# Results for crystals of space group Cm: density, mean nearest-neighbour distance and minimum direct gap

Below, the density, mean nearest-neighbour distance and minimum direct gap are listed for 9 crystals of space group Cm. These values were obtained from calculations with PBE+D3 in SIESTA 5.4.2. The column with the mean atomic mass is given by the formula alone and is not a calculated result.

\begin{tabular}{lrrrr}
\hline
crystal & density (g/cm³) & mean nearest-neighbour distance (Å) & mean atomic mass (u) & minimum direct gap (eV) \\
\hline
AlGa5N6 & 5.5 & 1.941 & 38 & 2.149 \\
AlGaInN3 & 5.6 & 1.961 & 42 & 1.317 \\
Zn2CdO3 & 5.9 & 2.023 & 49 & 0.368 \\
AlGaInP3 & 3.7 & 2.411 & 51 & 1.111 \\
AlGaInAs3 & 4.8 & 2.510 & 73 & 0.276 \\
Ga2In2Se3S & 4.9 & 2.556 & 80 & 0.435 \\
Cd4SeS3 & 5.0 & 2.557 & 78 & 1.098 \\
Cd3HgTeS3 & 5.7 & 2.581 & 95 & 0.209 \\
Cd5Hg3Te8 & 6.5 & 2.831 & 137 & 0.216 \\
\hline
\end{tabular}

Where the minimum direct gap is larger, the mean atomic mass is mostly lower. An exception is seen with Ga2In2Se3S and AlGaInAs3: Ga2In2Se3S has the larger minimum direct gap (0.435 eV against 0.276 eV), yet its mean atomic mass (80 u) is higher than that of AlGaInAs3 (73 u). When one element is exchanged for heavier members of the same group, as in AlGaInN3 1.317 eV, AlGaInP3 1.111 eV, AlGaInAs3 0.276 eV, the minimum direct gap falls at each step.

Calculations of this kind do not show whether all of these crystals can be made, and some of them exist only on paper.